This section reports the lattice parameter c and density of 6 crystals of space group P4_2/mmc that contain sulfur. The values were computed at the r2SCAN level using VASP. The mean atomic mass is not a calculated result. It follows directly from the chemical formula.

| crystal | c (Å) | mean atomic mass (u) | density (g/cm³) |
|---|---|---|---|
| PtS | 6.1120 | 114 | 10.10 |
| NiS | 5.7644 | 45 | 4.83 |
| PbS | 7.9112 | 120 | 6.11 |
| PdS | 6.1629 | 69 | 6.10 |
| CuS | 6.0136 | 48 | 4.45 |
| SnS | 7.8497 | 75 | 4.75 |

In general, the lattice parameter c rises with the mean atomic mass, though not in every case. The tendency does not hold for PtS and PdS. Of the two, PtS has the higher mean atomic mass, at 114 u compared with 69 u. Its lattice parameter c, however, is smaller: 6.1120 Å compared with 6.1629 Å.